**Results for crystals of space group Pmm2: mean nearest-neighbour distances**

This table holds calculated mean nearest-neighbour distances for 8 crystals of space group Pmm2. The method was r2SCAN, run in VASP 6.6.1. The mean atomic mass is not a calculated result. It follows from the formula.

| crystal | mean nearest-neighbour distance (Å) | mean atomic mass (u) |
|---|---|---|
| Nb2AsP | 2.58 | 72.93 |
| TaNb3As2P2 | 2.57 | 83.93 |
| Na2PC2N | 1.80 | 19.16 |
| AlGa3Bi3P | 2.62 | 111.76 |
| Sn2SeS | 2.80 | 87.11 |
| AlGa3As3P | 2.42 | 61.49 |
| Ge7Sn | 2.48 | 78.39 |
| AlGa3Sb3P | 2.56 | 79.05 |

The mean nearest-neighbour distance is largest for Sn2SeS and smallest for Na2PC2N. The values are 2.80 Å and 1.80 Å. Where the mean atomic mass is higher, the mean nearest-neighbour distance is mostly larger too. AlGa3Sb3P and Nb2AsP break the tendency. With 79.05 u, the mean atomic mass of AlGa3Sb3P is higher than the 72.93 u of Nb2AsP. Its mean nearest-neighbour distance, 2.56 Å, is smaller than the 2.58 Å of Nb2AsP.